For 10 point defects in crystals that contain magnesium we calculated the defect formation energy and gap between filled and empty levels with r2SCAN, using VASP 6.6.1. The results are collected in the table below.

| crystal | crystal structure | defect | defect formation energy (eV) | gap between filled and empty levels (eV) |
|---|---|---|---|---|
| Ba2MgP2 | Ibam | Mg vacancy, cell of 29 atoms | 3.0 | 0.00 |
| Mg6SbAs3 | Cm | Mg vacancy (site 1 of 6), cell of 29 atoms | 2.4 | 0.00 |
| MgVO2 | C2/m | Li interstitial, cell of 33 atoms | 5.3 | 0.00 |
| MgMnO3 | R-3 | Mg-on-Mn antisite, cell of 40 atoms | 2.6 | 0.00 |
| MgSn2Pb2Se5 | Imm2 | Sn vacancy (site 2 of 2), cell of 29 atoms | 0.7 | 0.03 |
| SrMg2N2 | P4mm | Sr vacancy, cell of 29 atoms | 4.1 | 0.09 |
| Ba3MgTaNbO9 | P3m1 | Ba interstitial, cell of 31 atoms | 8.5 | 0.20 |
| Mg3Pb4Se4S3 | R3m | Pb-on-Mg antisite (site 3 of 3), cell of 42 atoms | 1.7 | 0.70 |
| MgZnTe2 | R3m | Te-on-Zn antisite (site 2 of 2), cell of 32 atoms | 2.8 | 0.71 |
| MgIn4HgS8 | F-43m | S vacancy (next to 1 Hg and 3 In), cell of 27 atoms | 1.5 | 1.85 |

Within this set, the gap between filled and empty levels does not vary with the defect formation energy in any systematic way.

In each case the defect carries no charge, and the energy is referenced to exchange of atoms with the pure elements.